Computed values for crystals of space group P1 that contain nitrogen: lattice parameter a, density, lattice parameter b and formation energy

Below are the lattice parameter a, density, lattice parameter b and formation energy of 9 crystals of space group P1 that contain nitrogen. None of these numbers comes from experiment. They were all calculated in UPET 0.3.1 at the PET-MAD-S 1.6+D3(BJ) level.

<table>
<tr><th>crystal</th><th>a (Å)</th><th>density (g/cm³)</th><th>b (Å)</th><th>formation energy (eV/atom)</th></tr>
<tr><td>Zn4SiGeSn2N8</td><td>5.27</td><td>6.178</td><td>5.5845</td><td>−0.45</td></tr>
<tr><td>ScGaIn2N4</td><td>6.49</td><td>5.899</td><td>6.4820</td><td>−0.70</td></tr>
<tr><td>Zr2Zn4SiGeN8</td><td>5.21</td><td>5.685</td><td>5.6731</td><td>−0.90</td></tr>
<tr><td>MgZn3Si2Ge2N8</td><td>5.09</td><td>5.140</td><td>5.3279</td><td>−0.83</td></tr>
<tr><td>Al3Ga2InN6</td><td>5.53</td><td>5.088</td><td>5.5315</td><td>−1.08</td></tr>
<tr><td>Sc5Ga2InN8</td><td>5.86</td><td>4.735</td><td>5.9002</td><td>−1.44</td></tr>
<tr><td>MgZnSiGeN4</td><td>5.08</td><td>4.706</td><td>5.3372</td><td>−0.93</td></tr>
<tr><td>Al3InB2N6</td><td>4.73</td><td>4.527</td><td>5.1822</td><td>−1.14</td></tr>
<tr><td>Mg3ZnSi2Ge2N8</td><td>5.07</td><td>4.280</td><td>5.3470</td><td>−1.04</td></tr>
</table>

For ScGaIn2N4 the lattice parameter a is 6.49 Å. No crystal in the table goes above that. For Al3InB2N6 it is 4.73 Å, and none goes below. There is a trend here. As the lattice parameter a goes up, the lattice parameter b tends to go up too. Expect some exceptions. Here is a case that breaks the rule. MgZn3Si2Ge2N8 has a lattice parameter a of 5.09 Å, Mg3ZnSi2Ge2N8 one of 5.07 Å. So the lattice parameter a is larger for MgZn3Si2Ge2N8. Its lattice parameter b is 5.3279 Å, though, and that is smaller than 5.3470 Å for Mg3ZnSi2Ge2N8. Look at the 3 crystals that contain gallium. On average their lattice parameter a is 5.96 Å. For all the others it is 5.08 Å.

Calculations of this kind do not tell us whether all of these crystals can be made. Some exist only on paper.